Given below: gap between filled and empty levels and defect formation energy of 7 point defects in crystals that contain platinum. All values were calculated with PBE+D3(BJ), using GPAW 26.7.0.

| crystal | crystal structure | defect | gap between filled and empty levels (eV) | defect formation energy (eV) |
|---|---|---|---|---|
| HfPtSnSe6 | P3m1 | Hf-on-Pt antisite, cell of 36 atoms | 0.0 | -1.936 |
| PtSnS4 | P2/m | S vacancy (next to 2 Pt and 1 Sn), cell of 23 atoms | 0.3 | 2.149 |
| PtSeS | P3m1 | Se vacancy (site 2 of 2), cell of 23 atoms | 0.0 | 1.937 |
| HfPtSe3S | Pm | S-on-Pt antisite, cell of 24 atoms | 0.2 | 1.952 |
| PtSn2S6 | P-3m1 | Pt vacancy, cell of 35 atoms | 0.3 | 3.747 |
| Pt2Sn2SeS7 | P3m1 | Sn interstitial, cell of 37 atoms | 0.0 | 0.977 |
| PtSnSe2S2 | P3m1 | Sn interstitial, cell of 25 atoms | 0.0 | 0.222 |

Of all entries, the Pt vacancy in PtSn2S6 has the highest defect formation energy and the Hf-on-Pt antisite in HfPtSnSe6 the lowest: 3.747 eV and -1.936 eV. In most cases, the crystal with the larger gap between filled and empty levels also has the higher defect formation energy.